### Net spin moment per atom, density of states near the Fermi level and degree of spin polarisation near the Fermi level of crystals of space group P-6m2

For this exercise I calculated the net spin moment per atom, density of states near the Fermi level and degree of spin polarisation near the Fermi level of 6 crystals of space group P-6m2 with optB88-vdW, running SIESTA 5.4.2, and collected the results in the table below. For the structures themselves I relied on a prior relaxation with PBEsol. Unlike the other columns, the mean atomic mass needs no calculation beyond the formula.

```
crystal     net moment per atom (μB)  DOS within 0.2 eV of the Fermi level (states/eV per atom)  mean atomic mass (u)  degree of spin polarisation (%)
Mn2CoIrGe2                     0.990                                                      0.706                    84                             4.58
CoRu5                          0.190                                                      0.919                    94                             2.19
Mn2CoRhGe2                     1.010                                                      0.700                    69                            11.09
Mn2ZnCoGe2                     0.913                                                      0.580                    63                             0.66
Ca3TiAs2C                      0.162                                                      0.566                    47                             3.72
Mn2CoRuGe2                     0.926                                                      0.712                    69                             5.68
```

The degree of spin polarisation near the Fermi level ranges from 0.66 % for Mn2ZnCoGe2 up to 11.09 % for Mn2CoRhGe2. Crystals with a higher degree of spin polarisation near the Fermi level mostly have a larger net spin moment per atom as well. Not every pair fits. The net spin moment per atom of Ca3TiAs2C is smaller than that of Mn2ZnCoGe2 (0.162 μB against 0.913 μB), although the degree of spin polarisation near the Fermi level of Ca3TiAs2C is higher (3.72 % against 0.66 %).